The table below lists distance to the site's neighbours and maximum gap near the Fermi level for 12 point defects in crystals that contain bromine, all calculated with PBE in GPAW 26.7.0.

```
crystal,crystal structure,defect,mean distance to neighbours (Å),max. gap near the Fermi level (eV)
K2PtBr4,P4/mmm,"25% Se, +2.4% biaxial strain in the (001) plane",2.3583,0.915
Li3BrCl2,P3m1,"S-doped, cell of 48 atoms",2.4623,4.174
Na2BrF,P4/mmm,"O-doped, cell of 32 atoms",2.4841,4.034
Ge2PBr,–,"12.5% Li, sheet",2.4902,0.419
ZnSnBr6,–,"Al-doped, sheet, cell of 32 atoms",2.5196,1.876
BiBr3,–,"12.5% Ti, sheet",2.6130,2.111
MgGeBr6,–,"Sn-doped, sheet, cell of 32 atoms",2.6573,3.162
LiBr,I4/mmm,"Se-doped, +2% biaxial strain in the (001) plane, cell of 32 atoms",2.7592,3.764
Cs3Sb2Br9,P-3m1,25% Mg,2.8328,2.199
NaAgBrCl,R3m,14.3% Pb,2.9920,2.378
NaBr,rock salt,"Se-doped, cell of 32 atoms",3.0356,3.175
CsK3Br4,Im-3m,"Cl-doped, cell of 32 atoms",3.5319,3.873
```

In this table, maximum gap near the Fermi level and distance to the site's neighbours don't show any clear relation. Of all crystals in the table, Cl-doped CsK3Br4 has the largest distance to the site's neighbours (3.5319 Å) and K2PtBr4 with 25% Se the smallest distance to the site's neighbours (2.3583 Å).